**Films with (11-20) faces: calculated electron affinity and band gap**

The electron affinity and band gap of 11 films with (11-20) faces were obtained from LDA calculations performed with VASP 6.6.1 and are collected in the table.

```
crystal          crystal structure             film  electron affinity (eV)  band gap (eV)
SnC(11-20)                wurtzite  3.5 Å, H-capped                    2.00           3.63
BaCa2Sb2(11-20)              P-3m1            7.6 Å                    3.19           0.78
Si2Ge3Sn(11-20)               P3m1  8.0 Å, H-capped                    3.55           1.09
GeSn(11-20)                   R-3m  4.3 Å, H-capped                    3.63           1.44
Cd5Te4S(11-20)                 R3m            4.5 Å                    3.68           1.94
ZnCdSe2(11-20)                P3m1            4.1 Å                    3.78           2.35
MgZnO2(11-20)                 R-3m            5.9 Å                    4.02           1.10
LiTaO3(11-20)                  R3c            7.6 Å                    4.24           3.05
MgGeO3(11-20)                  R-3            4.9 Å                    4.45           2.72
ZnCdPF(11-20)                P-6m2            8.1 Å                    4.50           0.89
GaAgO2(11-20)                 P3m1            6.2 Å                    5.50           0.85
```

The band gap ranges from 0.78 eV for BaCa2Sb2(11-20) to 3.63 eV for SnC(11-20). The electron affinity and the band gap appear to be unrelated within this set. For MgGeO3(11-20) and ZnCdPF(11-20), the electron affinity is nearly identical (4.45 eV and 4.50 eV), but the band gap differs markedly (2.72 eV and 0.89 eV).